Here we look at 9 crystals that contain oxygen. For each of them the table gives the volume per atom and density, calculated with PBE in the unnamed plane-wave code.

| crystal | volume per atom (Å³) | density (g/cm³) |
|---|---|---|
| BO (Fd-3m) | 7.50 | 2.97 |
| Al2O5 (Pmmn) | 11.42 | 2.78 |
| NaLaMnMoO6 (P-1) | 12.17 | 5.58 |
| SrO (R-3m) | 17.58 | 4.89 |
| LiHf2O2 (P6/mmm) | 18.57 | 7.08 |
| BaTa3O2 (P6/mmm) | 20.28 | 9.72 |
| SnO (zinc blende) | 20.52 | 5.45 |
| Na2Al2O (P6/mmm) | 22.40 | 1.72 |
| K3AlO2 (R-3m) | 29.72 | 1.64 |

The volume per atom ranges from 7.50 Å³ for BO to 29.72 Å³ for K3AlO2. For these crystals the volume per atom does not follow the density in any clear way. Mean atomic mass in u, divided by volume per atom in Å³ and multiplied by 1.6605, gives the density in g/cm³. In other words, density is simply mass per atom over volume per atom.